# Band gaps computed for a set of crystals that contain indium

This table collects calculated band gaps for 6 crystals that contain indium, obtained with SCAN in VASP 6.6.1. Structure relaxation had been done separately with PBE. Unlike the other columns, the mean atomic mass is not calculated but taken from the formula. The calculations say nothing about whether each crystal can actually be made. Several of them are hypothetical.

```
crystal             band gap (eV)  mean atomic mass (u)
Zn3GaInO6 (R3m)               1.3                 43.33
Sc2InN3 (P-3m1)               0.9                 41.13
InP (wurtzite)                0.9                 72.90
Ga2In3BN6 (P3m1)              0.4                 48.23
Ga2In3Sb2As3 (R3m)            0.0                 95.22
InCu6Bi (Pmm2)                0.0                 88.13
```

The mean atomic mass tends to fall as the band gap rises across the table. An exception appears when Zn3GaInO6 is compared with Sc2InN3. With a band gap of 1.3 eV against 0.9 eV, Zn3GaInO6 has the larger band gap, while its mean atomic mass (43.33 u) is higher than that of Sc2InN3 (41.13 u).